The table below holds calculated values of Debye temperature, volume per atom, shear modulus and minimum optical phonon frequency for 17 crystals that contain sulfur. All of them come from PET-MAD-S 1.6+D3(BJ) runs in UPET.

| crystal | structure | elastic Debye temperature (K) | volume per atom (Å³) | shear modulus (GPa) | min. optical phonon at Γ (cm⁻¹) |
|---|---|---|---|---|---|
| IrPS | Pmn2_1 | 466.25 | 15.5 | 113 | 127 |
| Al2CS | P3m1 | 662.82 | 15.2 | 66 | 153 |
| NbIrS | Pmn2_1 | 324.55 | 17.9 | 64 | 104 |
| Be3CdSeS3 | P3m1 | 425.91 | 17.3 | 42 | 50 |
| Zn7Se2S5 | I-4m2 | 328.18 | 20.1 | 33 | 49 |
| LiSbS2 | P-3m1 | 323.72 | 20.1 | 28 | 69 |
| Zn4HgSe2S3 | R3m | 263.01 | 21.7 | 26 | 24 |
| Li2GaInS4 | I-42m | 314.76 | 20.7 | 22 | 92 |
| AlCd2AgS4 | I-42m | 236.83 | 22.8 | 18 | 44 |
| Cd2TeS | P3m1 | 176.92 | 29.5 | 14 | 35 |
| Cd3HgSe2S2 | Pmm2 | 171.28 | 26.8 | 14 | 22 |
| Cd4Hg2TeS5 | P3m1 | 169.92 | 26.6 | 13 | 15 |
| Cd3Hg2Se2S3 | R3m | 163.61 | 26.6 | 13 | 16 |
| Hg2SeS | P-4m2 | 140.74 | 27.5 | 12 | 23 |
| InAsS4 | I-4 | 212.43 | 25.5 | 12 | 81 |
| Hg7Se2S5 | I-4m2 | 138.22 | 26.7 | 11 | 17 |
| HfTiS4 | I-4 | 166.35 | 26.2 | 8 | 81 |

In most pairs of crystals, the one with the higher Debye temperature also has the higher shear modulus. InAsS4 and Cd3HgSe2S2 go against this tendency: InAsS4 has the higher Debye temperature (212.43 K against 171.28 K), yet its shear modulus is lower (12 GPa against 14 GPa). HfTiS4 and Hg2SeS also break the tendency: HfTiS4 has the higher Debye temperature (166.35 K against 140.74 K), yet its shear modulus is lower than that of Hg2SeS (8 GPa against 12 GPa). Averaged over the 6 crystals that contain mercury, the Debye temperature is 174.46 K. The remaining crystals average 330.79 K. Hg7Se2S5 shows the lowest Debye temperature, 138.22 K, and Al2CS the highest, 662.82 K. Calculations of this kind do not show whether all of these crystals can be made, and some of them exist only on paper.